# Formation energy and mean nearest-neighbour distance of crystals that contain tin

The table lists formation energy and mean nearest-neighbour distance for 12 crystals that contain tin, calculated with WC in SIESTA. The mean atomic mass is not a result of the calculations, but follows directly from the chemical formula.

\begin{tabular}{lrrrr}
\hline
crystal & structure & mean atomic mass (u) & formation energy (eV/atom) & mean nearest-neighbour distance (Å) \\
\hline
Si3Sn & P3m1 & 51 & 0.14 & 2.43 \\
Mg2GeSn5O8 & Pm & 53 & -1.59 & 2.10 \\
MgCd3Sn2O6 & P3m1 & 58 & -1.32 & 2.17 \\
NaLaSn2S6 & P4/mmm & 59 & -0.87 & 2.71 \\
Zr2SnPb3O9 & Cmmm & 71 & -2.18 & 2.20 \\
Ge2SnSe3 & Immm & 83 & -0.34 & 2.83 \\
Nb3V3Sn2 & R32 & 84 & -0.11 & 2.63 \\
Ni2CuSn3 & R-3c & 90 & -0.11 & 2.53 \\
Cu2HgSnSe4 & I-42m & 95 & -0.22 & 2.48 \\
InPdSn2 & P-3m1 & 115 & -0.29 & 2.77 \\
AlAuSn2 & P-3m1 & 115 & -0.09 & 2.75 \\
Sn3PbTe4 & Pm-3m & 134 & -0.33 & 3.18 \\
\hline
\end{tabular}

In most pairs of crystals, the one with the larger mean nearest-neighbour distance also has the higher mean atomic mass. The comparison of NaLaSn2S6 with Cu2HgSnSe4 runs against the tendency: the mean nearest-neighbour distance of NaLaSn2S6 is larger (2.71 Å against 2.48 Å), whereas its mean atomic mass is lower (59 u against 95 u). Of all the entries, Sn3PbTe4 reaches the largest mean nearest-neighbour distance and Mg2GeSn5O8 the smallest, with 3.18 Å and 2.10 Å respectively. For NaLaSn2S6 and AlAuSn2, the mean nearest-neighbour distance is nearly equal (2.71 Å against 2.75 Å), whereas the mean atomic mass differs markedly (59 u against 115 u).